Minimum direct gaps of crystals of three elements

Calculated values of the minimum direct gaps are reported for 15 crystals of three elements. GPAW was used throughout, with r2SCAN+D3(BJ) as the method. The mean atomic mass was obtained from the formula and not from the calculations.

```
crystal           minimum direct gap (eV)  mean atomic mass (u)
SbTeI (P2_1/c)                        1.2                 125.4
HgCdSe2 (P-4m2)                       0.2                 117.7
PtSeS (P2_1/m)                        0.7                 102.0
WMoSe4 (Cm)                           1.5                  99.3
Hf4SeS7 (P3m1)                        1.7                  84.8
CdGeBr6 (R3)                          1.8                  83.1
Sn3Se4S2 (R3)                         1.3                  81.8
Sn3Se4S2 (P-1)                        1.3                  81.8
Cd3Br4Cl2 (P-1)                       3.7                  80.9
PtSnS4 (P3m1)                         1.7                  73.7
MoSnS4 (P-6m2)                        1.2                  57.1
MgCd2Cl6 (P-31m)                      4.6                  51.3
ZrTiCl8 (P2)                          2.8                  42.3
AlClO (Pmmn)                          7.0                  26.1
ZnBe3O4 (I-42m)                       5.2                  19.6
```

The minimum direct gap ranges from 0.2 eV for HgCdSe2 to 7.0 eV for AlClO. In most cases, the minimum direct gap is smaller where the mean atomic mass is higher. A deviation is observed for Hf4SeS7 compared with MoSnS4. Its mean atomic mass is higher (84.8 u against 57.1 u), but its minimum direct gap (1.7 eV) is larger than that of MoSnS4 (1.2 eV).